Calculated maximum atomic spin moment, surface energy and work function (method PBEsol, code GPAW) are tabulated for 8 films with (100) faces.

| crystal | crystal structure | film | max. spin moment of an atom (μB) | surface energy (J/m²) | work function (eV) |
|---|---|---|---|---|---|
| TiVO4(100) | Cmmm | 9.7 Å | 1.0 | 0.745 | 5.9 |
| VPd3(100) | I4/mmm | 7.6 Å | 1.2 | 2.223 | 4.8 |
| FeCo2Ni3(100) | C2/m | 8.0 Å | 2.8 | 2.359 | 5.1 |
| VMnSi4(100) | C2/m | 3.8 Å | 0.9 | 2.315 | 4.5 |
| ZrFe2Si2(100) | I4/mmm | 7.6 Å | 1.4 | 2.862 | 4.7 |
| Mn2AlB2(100) | Cmmm | 7.2 Å | 2.4 | 3.548 | 4.6 |
| KMnCuS2(100) | I-4m2 | 5.8 Å | 3.6 | 0.660 | 3.7 |
| FeCoB2(100) | Pmn2_1 | 6.0 Å | 1.8 | 3.423 | 5.2 |

There is no clear relation between work function and maximum atomic spin moment in this table. The mean work function is 4.3 eV for the 3 crystals that contain manganese and 5.1 eV for all others. The work function ranges from 3.7 eV for KMnCuS2(100) to 5.9 eV for TiVO4(100).